Overview of minimum optical phonon frequency, elastic constant C11, volume per atom and density for crystals that contain hafnium

Here we collect 11 crystals that contain hafnium and their minimum optical phonon frequency, elastic constant C11, volume per atom and density. Every value was calculated with SevenNet-0, using SevenNet 0.13.0.

```
crystal     structure  min. optical phonon at Γ (cm⁻¹)  C11 (GPa)  volume per atom (Å³)  density (g/cm³)
HfVFe2        Heusler                           150.94        223                13.792           10.268
ZrHfTiGeO8        I-4                           134.15        345                10.793            6.644
ZrHfCO         P4/mmm                           114.45        404                12.347           10.010
HfVMoC2           R3m                            94.01        339                12.326            9.414
HfCu2Si2       I4/mmm                            91.51        161                14.241            8.437
HfZn2SiO6          R3                            83.49        394                10.254            7.018
BaHfO2F2          R3m                            60.65        137                14.857            7.187
HfV3CN3          P4mm                            45.11        373                 9.810            8.153
Zr3Hf           P-6m2                            40.23        103                23.234            8.079
Zr2HfMoO8       P-4m2                            22.68        330                11.234            7.205
HfSnPb2O6        P4/m                           −73.43        235                14.090            9.518
```

The elastic constant C11 ranges from 103 GPa for Zr3Hf up to 404 GPa for ZrHfCO. On the whole, the elastic constant C11 and the volume per atom move in opposite directions: a higher elastic constant C11 tends to come with a smaller volume per atom. The trend breaks for ZrHfCO and ZrHfTiGeO8. ZrHfCO has an elastic constant C11 of 404 GPa and ZrHfTiGeO8 one of 345 GPa, yet the volume per atom is 12.347 Å³ for ZrHfCO and 10.793 Å³ for ZrHfTiGeO8, so larger for ZrHfCO. If we split the table, the 3 crystals that contain carbon average 372 GPa in elastic constant C11, and the remaining ones 241 GPa.

The table lists imaginary phonon frequencies as negative values. Any of those means this form of the structure is not stable.